# Table of band gaps for crystals of two elements

For this report I calculated the band gaps of 16 crystals of two elements with r2SCAN+rVV10, using the unnamed plane-wave code, and the results are collected in the table. I added the mean atomic mass for comparison. It is taken from the formula and is not an output of the calculations.

```
crystal     structure  band gap (eV)  mean atomic mass (u)
Al2Cu          I4/mcm            0.0                    39
ZrB2           P6/mmm            0.0                    38
CuF2           P2_1/c            0.7                    34
MoS2            P-6m2            1.1                    53
LaN            P6_3mc            1.4                    76
AlAs      zinc blende            1.8                    51
AlP       zinc blende            1.9                    29
Ta2O5          I4/mmm            2.1                    63
NbCl5            C2/m            2.5                    45
SrO2             Pnma            3.0                    40
Li2S     antifluorite            3.8                    15
AlN       zinc blende            3.9                    20
LiH       zinc blende            4.7                     4
KBr         CsCl type            4.8                    60
BeBr2            Ibam            5.8                    56
SiO2             C2/c            6.5                    20
```

The band gap decreases steadily through the series AlN 3.9 eV, AlP 1.9 eV, AlAs 1.8 eV, in which one element is swapped for the next heavier one in the same group. I could not find any clear relation between the mean atomic mass and the band gap in this table.